A table of crystals of space group Amm2 and their density and volume per atom

The table below lists the density and volume per atom of 10 crystals of space group Amm2. All values were calculated with r2SCAN in VASP.

| crystal | density (g/cm³) | volume per atom (Å³) |
|---|---|---|
| CoPd5Ge3 | 10.3 | 14.530 |
| Ta2Mo2Si5Ge3 | 8.7 | 14.577 |
| CsScHf2O6 | 7.4 | 14.158 |
| Pd4Si3Sn2 | 7.0 | 19.627 |
| SrTiZnNi2 | 5.8 | 18.372 |
| In3BSb2As2 | 5.7 | 27.412 |
| Ga2In2SbP3 | 4.8 | 25.033 |
| Ca2TaBiO6 | 4.4 | 21.162 |
| CsNO | 4.3 | 20.982 |
| CsRbCu2S4 | 2.9 | 33.792 |

- Of all the crystals in the table, CsRbCu2S4 has the largest volume per atom, 33.792 Å³, and CsScHf2O6 has the smallest, 14.158 Å³.
- Crystals with a higher density mostly have a smaller volume per atom.
- Here is one case that does not fit: the density is 5.7 g/cm³ for In3BSb2As2 and 4.3 g/cm³ for CsNO, while the volume per atom is 27.412 Å³ for In3BSb2As2 and 20.982 Å³ for CsNO, so In3BSb2As2 has the larger volume per atom of the two.
- The atoms in In3BSb2As2 weigh 93.6 u on average, while those in CsNO weigh 54.3 u. This difference in mass is why In3BSb2As2 is denser, even with its larger volume per atom.
- A similar density does not mean a similar volume per atom: SrTiZnNi2 and In3BSb2As2 have 5.8 g/cm³ and 5.7 g/cm³, but 18.372 Å³ and 27.412 Å³.